For 10 crystals of three elements, the table gives the minimum direct gaps. These values come from calculations with r2SCAN+rVV10, carried out in VASP. For the structures themselves we relied on a previous relaxation with PBE+D3(BJ). The mean atomic mass comes straight from the formula and is not an outcome of the calculations.

```
crystal   structure  mean atomic mass (u)  minimum direct gap (eV)
GeSnF8         C2/m                  34.3                    4.455
TaSbF8         Cmmm                  45.5                    2.725
MgSnO2       P2_1/m                  43.8                    2.534
Al2TeSe          Cm                  65.1                    1.337
W4Se5S3          Pm                 102.2                    1.304
Hf3TeSe5         R3                 117.5                    1.195
ZrSnSe4       P-3m1                  87.6                    1.085
AgBiO2         P4mm                  87.2                    0.664
Hf2TiS6       P-3m1                  66.4                    0.621
ScAuI4         C2/m                 124.9                    0.565
```

If we compare the minimum direct gap with the mean atomic mass, the one generally rises as the other falls, though not in every case. One exception is W4Se5S3 compared with Hf2TiS6. Although the minimum direct gap of W4Se5S3 is larger, at 1.304 eV against 0.621 eV, its mean atomic mass of 102.2 u is higher than the 66.4 u of Hf2TiS6. The largest minimum direct gap in the table belongs to GeSnF8, at 4.455 eV, and the smallest to ScAuI4, at 0.565 eV. The 3 crystals that contain tin have a mean minimum direct gap of 2.691 eV, the others one of 1.202 eV.